For 9 crystals of space group Cmmm that contain oxygen, the net spin moment per atom and volume per atom were computed with PBE+U in VASP. The table shows them. For completeness: the mean atomic mass is derived from the formula alone.

```
crystal      net moment per atom (μB)  mean atomic mass (u)  volume per atom (Å³)
NiIr3O6                          0.18                 73.13                 11.51
Gd4CoCuO8                        2.14                 62.82                 12.67
La4FeCuO8                        0.34                 57.36                 14.03
Rb2VW5O18                        0.04                 54.96                 14.43
LaV2PbO6                         0.00                 54.40                 12.39
Sr2LaFe4O8                       0.07                 44.37                 14.38
Sr4HfMn3O12                      0.17                 44.29                 12.31
Sr2Y2Fe4O11                      0.00                 39.60                 12.37
Ca2CrCu2O5                       0.00                 33.92                 12.50
```

The mean net spin moment per atom is 0.83 μB for the 3 crystals that contain copper and 0.08 μB for the remainder. In most cases, the crystal with the larger net spin moment per atom also has the higher mean atomic mass. Not every pair follows the tendency. Sr4HfMn3O12 has a larger net spin moment per atom than Rb2VW5O18 (0.17 μB against 0.04 μB), yet its mean atomic mass of 44.29 u is lower than the 54.96 u of Rb2VW5O18.